# Table of volume per atom and band gap for crystals of space group I4_1/amd

Here are 9 crystals of space group I4_1/amd. The columns show volume per atom and band gap. These are calculated values. The method is WC, and the program is GPAW.

\begin{tabular}{lrr}
\hline
crystal & volume per atom (Å³) & band gap (eV) \\
\hline
Sb & 28.12 & 0.00 \\
LiSbS2 & 19.69 & 0.00 \\
Cu2PbO2 & 14.68 & 0.67 \\
SrCu2O2 & 14.36 & 1.73 \\
ZrO2 & 14.10 & 3.91 \\
HfO2 & 14.01 & 4.32 \\
SnO2 & 13.68 & 1.60 \\
TiO2 & 11.39 & 2.09 \\
LiInO2 & 10.94 & 1.92 \\
\hline
\end{tabular}

The volume per atom tends to go against the band gap. Crystals whose band gap is larger mostly have a volume per atom that is smaller. HfO2 and LiInO2 break this trend. HfO2 has the larger band gap of the two, 4.32 eV against 1.92 eV. Yet its volume per atom is larger: 14.01 Å³ against 10.94 Å³. Here the volume per atom goes up and down: TiO2 11.39 Å³, ZrO2 14.10 Å³, HfO2 14.01 Å³. The only change is one element, going down its group. The top value of the volume per atom belongs to Sb: 28.12 Å³. The bottom value belongs to LiInO2: 10.94 Å³.